**Electron affinity, minimum direct gap and ionisation energy of films that contain strontium, computed values**

For 10 films that contain strontium, the electron affinity, minimum direct gap and ionisation energy given here were obtained from PBEsol calculations carried out with Quantum ESPRESSO.

```json
[
  {"crystal": "SrF2(111)", "crystal structure": "fluorite", "film": "9.9 Å", "electron affinity (eV)": 1.273, "minimum direct gap (eV)": 6.54, "ionisation energy (eV)": 7.74},
  {"crystal": "CsSrCl3(110)", "crystal structure": "Cmcm", "film": "12.4 Å", "electron affinity (eV)": 1.975, "minimum direct gap (eV)": 4.72, "ionisation energy (eV)": 6.70},
  {"crystal": "Sr2BrCl3(010)", "crystal structure": "–", "film": "13 Å, Br at the surface", "electron affinity (eV)": 2.687, "minimum direct gap (eV)": 4.60, "ionisation energy (eV)": 7.19},
  {"crystal": "SrMgTi2O6(0001)", "crystal structure": "–", "film": "9 Å, Sr at the surface", "electron affinity (eV)": 0.691, "minimum direct gap (eV)": 2.59, "ionisation energy (eV)": 3.18},
  {"crystal": "Sr2SO3(100)", "crystal structure": "–", "film": "10 Å, S at the surface", "electron affinity (eV)": 3.388, "minimum direct gap (eV)": 1.79, "ionisation energy (eV)": 5.18},
  {"crystal": "SrSiN2(010)", "crystal structure": "P2_1/c", "film": "3.6 Å", "electron affinity (eV)": 1.724, "minimum direct gap (eV)": 1.54, "ionisation energy (eV)": 3.26},
  {"crystal": "Sr10H2N5F3(001)", "crystal structure": "–", "film": "13 Å, H at the surface", "electron affinity (eV)": 1.329, "minimum direct gap (eV)": 1.34, "ionisation energy (eV)": 2.65},
  {"crystal": "SrCd2Sb2(11-20)", "crystal structure": "P-3m1", "film": "4.7 Å", "electron affinity (eV)": 3.163, "minimum direct gap (eV)": 1.32, "ionisation energy (eV)": 4.46},
  {"crystal": "SrSnS2(110)", "crystal structure": "–", "film": "8 Å, Sn at the surface", "electron affinity (eV)": 4.271, "minimum direct gap (eV)": 1.05, "ionisation energy (eV)": 5.25},
  {"crystal": "Sr2ZrHfN4(010)", "crystal structure": "C2/m", "film": "8.3 Å", "electron affinity (eV)": 2.214, "minimum direct gap (eV)": 0.39, "ionisation energy (eV)": 2.61}
]
```

At one end of the range stands SrF2(111), whose minimum direct gap of 6.54 eV is the largest in the table, and at the other end Sr2ZrHfN4(010), with 0.39 eV. There is a general tendency for the ionisation energy to be higher in crystals whose minimum direct gap is larger. The tendency does not hold for every pair. SrMgTi2O6(0001) has the larger minimum direct gap (2.59 eV against 1.05 eV for SrSnS2(110)), yet its ionisation energy of 3.18 eV is lower than that of SrSnS2(110), at 5.25 eV. For the 3 crystals that contain nitrogen, the mean minimum direct gap comes to 1.09 eV, and for the others to 3.23 eV.